Computed volume per atom, density and density of states near the Fermi level of selected crystals that contain tungsten

This table collects calculated volume per atom, density and density of states near the Fermi level for 15 crystals that contain tungsten. The calculations were carried out in GPAW 26.7.0 with PBE. The mean atomic mass was not calculated but simply worked out from each formula.

```json
[
  {"crystal": "AlWN2", "structure": "P3m1", "volume per atom (Å³)": 11.301, "mean atomic mass (u)": 59.71, "density (g/cm³)": 8.77, "DOS within 0.2 eV of the Fermi level (states/eV per atom)": 0.7},
  {"crystal": "Co7W", "structure": "Pmm2", "volume per atom (Å³)": 11.481, "mean atomic mass (u)": 74.55, "density (g/cm³)": 10.78, "DOS within 0.2 eV of the Fermi level (states/eV per atom)": 1.0},
  {"crystal": "WMoC2", "structure": "Imm2", "volume per atom (Å³)": 10.443, "mean atomic mass (u)": 75.95, "density (g/cm³)": 12.08, "DOS within 0.2 eV of the Fermi level (states/eV per atom)": 0.2},
  {"crystal": "TaWMoP3", "structure": "P3m1", "volume per atom (Å³)": 15.043, "mean atomic mass (u)": 92.28, "density (g/cm³)": 10.19, "DOS within 0.2 eV of the Fermi level (states/eV per atom)": 0.5},
  {"crystal": "TiWGe2", "structure": "P4mm", "volume per atom (Å³)": 15.799, "mean atomic mass (u)": 94.24, "density (g/cm³)": 9.91, "DOS within 0.2 eV of the Fermi level (states/eV per atom)": 0.5},
  {"crystal": "WSiGe", "structure": "Cmmm", "volume per atom (Å³)": 14.562, "mean atomic mass (u)": 94.85, "density (g/cm³)": 10.82, "DOS within 0.2 eV of the Fermi level (states/eV per atom)": 0.2},
  {"crystal": "WSiGe", "structure": "C2/m", "volume per atom (Å³)": 14.560, "mean atomic mass (u)": 94.85, "density (g/cm³)": 10.82, "DOS within 0.2 eV of the Fermi level (states/eV per atom)": 0.2},
  {"crystal": "Hf2WC3", "structure": "I4/mmm", "volume per atom (Å³)": 11.788, "mean atomic mass (u)": 96.14, "density (g/cm³)": 13.54, "DOS within 0.2 eV of the Fermi level (states/eV per atom)": 0.4},
  {"crystal": "WN", "structure": "rock salt", "volume per atom (Å³)": 10.280, "mean atomic mass (u)": 98.92, "density (g/cm³)": 15.98, "DOS within 0.2 eV of the Fermi level (states/eV per atom)": 0.7},
  {"crystal": "TaWMo2", "structure": "Heusler", "volume per atom (Å³)": 16.347, "mean atomic mass (u)": 139.17, "density (g/cm³)": 14.14, "DOS within 0.2 eV of the Fermi level (states/eV per atom)": 0.5},
  {"crystal": "AlW6Si", "structure": "Pm-3", "volume per atom (Å³)": 15.349, "mean atomic mass (u)": 144.76, "density (g/cm³)": 15.66, "DOS within 0.2 eV of the Fermi level (states/eV per atom)": 0.5},
  {"crystal": "W2Ge", "structure": "I4/mmm", "volume per atom (Å³)": 15.592, "mean atomic mass (u)": 146.77, "density (g/cm³)": 15.63, "DOS within 0.2 eV of the Fermi level (states/eV per atom)": 0.8},
  {"crystal": "PtWGe", "structure": "I4mm", "volume per atom (Å³)": 16.082, "mean atomic mass (u)": 150.52, "density (g/cm³)": 15.54, "DOS within 0.2 eV of the Fermi level (states/eV per atom)": 0.6},
  {"crystal": "AlPtW6", "structure": "Pm-3", "volume per atom (Å³)": 15.785, "mean atomic mass (u)": 165.64, "density (g/cm³)": 17.42, "DOS within 0.2 eV of the Fermi level (states/eV per atom)": 0.4},
  {"crystal": "Ta3W", "structure": "Cmmm", "volume per atom (Å³)": 17.672, "mean atomic mass (u)": 181.67, "density (g/cm³)": 17.07, "DOS within 0.2 eV of the Fermi level (states/eV per atom)": 1.1}
]
```

Of the crystals in the table, Ta3W has the largest volume per atom (17.672 Å³) and WN has the smallest volume per atom (10.280 Å³). On the whole, crystals with a higher mean atomic mass also have a larger volume per atom, although the pattern is not perfect.

One exception concerns WN and TaWMoP3. The mean atomic mass is higher for WN (98.92 u) than for TaWMoP3 (92.28 u), while the volume per atom of WN, at 10.280 Å³, is smaller than that of TaWMoP3, at 15.043 Å³. Another case that does not fit is Hf2WC3 against TiWGe2. Although Hf2WC3 has the higher mean atomic mass, at 96.14 u rather than 94.24 u, its volume per atom of 11.788 Å³ is smaller than the 15.799 Å³ calculated for TiWGe2. Taking the 3 crystals that contain tantalum on their own gives a mean volume per atom of 16.354 Å³, while the rest of the table averages 13.585 Å³.